## Electron affinity, minimum direct gap and ionisation energy of films that contain oxygen

Using SIESTA 5.4.2 with PBEsol+D3, we calculated the electron affinity, minimum direct gap and ionisation energy of 10 films that contain oxygen. The table summarises these values. The crystal structures used here had been relaxed beforehand with PBEsol.

| crystal | crystal structure | film | electron affinity (eV) | minimum direct gap (eV) | ionisation energy (eV) |
|---|---|---|---|---|---|
| SiO2(0001) | P3_221 | 10.9 Å | 4.624 | 3.9 | 8.444 |
| Al2O3(11-20) | R-3c | 9.5 Å | 3.807 | 3.2 | 7.016 |
| GaInO3(100) | C2/m | 12.7 Å | 4.962 | 1.8 | 6.689 |
| CdSe2O5(001) | C2/c | 13.1 Å | 3.554 | 3.1 | 6.562 |
| LaGaO3(11-20) | R-3c | 8.3 Å | 3.468 | 2.7 | 6.194 |
| K2SBr2O5(11-20) | – | 12 Å, S at the surface | 3.122 | 3.2 | 6.167 |
| MgZn5O6(10-10) | P31m | 14.6 Å | 4.493 | 1.5 | 6.023 |
| Na2ZnSnO4(010) | C2/m | 6.3 Å | 3.527 | 1.5 | 4.845 |
| La2SO2(11-20) | P-3m1 | 8.0 Å | 1.548 | 2.6 | 4.019 |
| MgZnO2(10-10) | R-3m | 5.2 Å | 3.184 | 0.7 | 3.889 |

Crystals with a larger electron affinity mostly have a higher ionisation energy as well, although this is a tendency rather than a strict rule. Compare MgZn5O6(10-10) with CdSe2O5(001). Although the electron affinity of MgZn5O6(10-10) (4.493 eV) is larger than that of CdSe2O5(001) (3.554 eV), the ionisation energy of MgZn5O6(10-10) (6.023 eV) is lower than that of CdSe2O5(001) (6.562 eV). Likewise, Na2ZnSnO4(010) and K2SBr2O5(11-20) do not follow the tendency. With 3.527 eV, the electron affinity of Na2ZnSnO4(010) is larger than the 3.122 eV of K2SBr2O5(11-20), but its ionisation energy of 4.845 eV is lower than the 6.167 eV found for K2SBr2O5(11-20).